Current results on maximum shift of a host atom and defect formation energy for point defects in crystals that contain tellurium

Below are the maximum shift of a host atom and defect formation energy for 10 point defects in crystals that contain tellurium. I obtained every value from MACE-MPA-0 calculations run in MACE 0.3.16.

| crystal | crystal structure | defect | max. shift of a host atom (Å) | defect formation energy (eV) |
|---|---|---|---|---|
| Sb4Te3Se3 | – | Sb vacancy (site 2 of 4), sheet, cell of 19 atoms | 2.4 | 1.307 |
| Mg2Cd3Te5 | R3m | Te vacancy (site 2 of 5), cell of 29 atoms | 1.2 | 3.220 |
| GaInTe2 | – | In vacancy (site 2 of 2), sheet, cell of 35 atoms | 1.0 | 2.208 |
| ZnTe | zinc blende | Te vacancy, cell of 31 atoms | 1.0 | 3.062 |
| ZnCd3Te3Se | R3m | Te-on-Zn antisite, cell of 32 atoms | 0.3 | 2.023 |
| ZnCd4Te3S2 | R3m | Cd vacancy (next to 1 S and 3 Te), cell of 29 atoms | 0.3 | 1.826 |
| B2TeS2 | – | Te vacancy, sheet, cell of 34 atoms | 0.3 | 0.525 |
| Pb7TeSeS5 | R3m | Pb vacancy (site 4 of 7), cell of 41 atoms | 0.2 | 1.285 |
| NiPtTe2 | P-3m1 | Pt-on-Ni antisite, cell of 36 atoms | 0.1 | 0.067 |
| HfTeS | – | S-on-Te antisite, sheet, cell of 36 atoms | 0.1 | -0.955 |

The defect formation energy ranges from -0.955 eV for the S-on-Te antisite in HfTeS to 3.220 eV for the Te vacancy in Mg2Cd3Te5. As far as I can see, the maximum shift of a host atom tends to follow the defect formation energy: where the defect formation energy is higher, the maximum shift of a host atom is usually larger too. The trend fails for the In vacancy in GaInTe2 and the Sb vacancy in Sb4Te3Se3. The In vacancy in GaInTe2 leads in defect formation energy, 2.208 eV to 1.307 eV, and yet its maximum shift of a host atom of 1.0 Å is smaller than the 2.4 Å of the Sb vacancy in Sb4Te3Se3.

All defects I consider are neutral. Their energies refer to atoms exchanged with the pure elements.